**Minimum direct gap and ionisation energy calculated for films that contain indium**

The following table contains minimum direct gap and ionisation energy for 9 films that contain indium. The values were calculated with GPAW at the HSE06@PBE level. Structural relaxation was carried out in advance with PBE.

```
crystal,crystal structure,film,minimum direct gap (eV),ionisation energy (eV)
Al3InO6(100),–,"12 Å, In at the surface",4.638,7.743
Ga2InN3(010),Imm2,20.0 Å,1.635,6.609
GaInN2(100),Pmn2_1,10.2 Å,1.655,6.205
GaIn2N3(100),Cmc2_1,10.4 Å,1.290,5.886
AlGa2InP4(010),Cm,9.9 Å,2.433,5.876
AlInP2(11-20),R3m,10.1 Å,2.122,5.858
AlGa3InAs5(010),Cm,6.2 Å,1.194,5.445
Al2InSb3(11-20),P3m1,6.7 Å,0.946,5.123
InAlSb2(11-20),R3m,11.4 Å,1.184,4.961
```

The ionisation energy ranges from 4.961 eV for InAlSb2(11-20) to 7.743 eV for Al3InO6(100). Crystals with a higher ionisation energy tend to have a larger minimum direct gap as well. Against this trend, the minimum direct gap of Ga2InN3(010) (1.635 eV) is smaller than that of AlGa2InP4(010) (2.433 eV), even though the ionisation energy of Ga2InN3(010) (6.609 eV) is higher than that of AlGa2InP4(010) (5.876 eV). For GaIn2N3(100) relative to AlInP2(11-20), too, the tendency is not observed. With 5.886 eV against 5.858 eV, the ionisation energy of GaIn2N3(100) is higher, whereas its minimum direct gap of 1.290 eV is smaller than the value of 2.122 eV found for AlInP2(11-20).